Using VASP with HSE06, we calculated the minimum direct gap and volume per atom of 13 crystals of space group R-3. Here are the numbers. We list the mean atomic mass for reference. It is taken from the formula rather than computed.

\begin{tabular}{lrrr}
\hline
crystal & minimum direct gap (eV) & volume per atom (Å³) & mean atomic mass (u) \\
\hline
CdPbO3 & 1.2 & 14.0 & 73.52 \\
Te & 1.5 & 38.2 & 127.60 \\
VAuO3 & 1.6 & 12.3 & 59.18 \\
VCuO3 & 1.8 & 10.2 & 32.50 \\
VAgO3 & 2.9 & 12.1 & 41.36 \\
ZnGeO3 & 4.6 & 9.9 & 37.20 \\
HfCdO3 & 4.7 & 13.1 & 67.78 \\
BaSnO3 & 4.9 & 16.1 & 60.81 \\
CaSnO3 & 5.2 & 13.4 & 41.36 \\
La2AlGaO6 & 6.0 & 11.3 & 47.05 \\
La2ScAlO6 & 6.2 & 12.0 & 44.58 \\
KTaO3 & 6.3 & 15.4 & 53.61 \\
La2MgGeO6 & 6.3 & 11.7 & 47.07 \\
\hline
\end{tabular}

Looking at the volume per atom, Te comes out on top with 38.2 Å³, and ZnGeO3 comes last with 9.9 Å³. There is a tendency for a larger volume per atom to come with a higher mean atomic mass, with some exceptions. For CaSnO3 against La2MgGeO6 it works the other way: the larger volume per atom belongs to CaSnO3 (13.4 Å³ against 11.7 Å³), but the mean atomic mass of CaSnO3 is lower (41.36 u against 47.07 u). We can follow one group of the periodic table in the series VCuO3 10.2 Å³, VAgO3 12.1 Å³, VAuO3 12.3 Å³. With each step down, the volume per atom rises.